For 6 crystals of space group P4_2/mnm, the band gap, density and lattice parameter c were calculated with rSCAN in VASP 6.6.1. The results are given in the following table. The values of mean atomic mass were taken from the formulas and are not outputs of the calculations.

<table>
<tr><th>crystal</th><th>band gap (eV)</th><th>density (g/cm³)</th><th>c (Å)</th><th>mean atomic mass (u)</th></tr>
<tr><td>TaO2</td><td>0.000</td><td>10.04</td><td>2.8623</td><td>71.0</td></tr>
<tr><td>GeO2</td><td>2.292</td><td>6.17</td><td>2.8859</td><td>34.9</td></tr>
<tr><td>ZnO</td><td>1.211</td><td>5.46</td><td>3.2544</td><td>40.7</td></tr>
<tr><td>ZnSe</td><td>1.984</td><td>5.02</td><td>4.0277</td><td>72.2</td></tr>
<tr><td>TiO2</td><td>2.185</td><td>4.24</td><td>2.9601</td><td>26.6</td></tr>
<tr><td>BeO</td><td>8.118</td><td>2.93</td><td>2.6789</td><td>12.5</td></tr>
</table>

- The band gap tends to decrease as the density increases. Crystals whose density is higher mostly show a smaller band gap.
- The tendency is not followed by GeO2 and ZnSe. Here GeO2 has the higher density, 6.17 g/cm³ compared with 5.02 g/cm³, while its band gap of 2.292 eV is larger than the value of 1.984 eV for ZnSe.
- The density ranges from 2.93 g/cm³ for BeO to 10.04 g/cm³ for TaO2.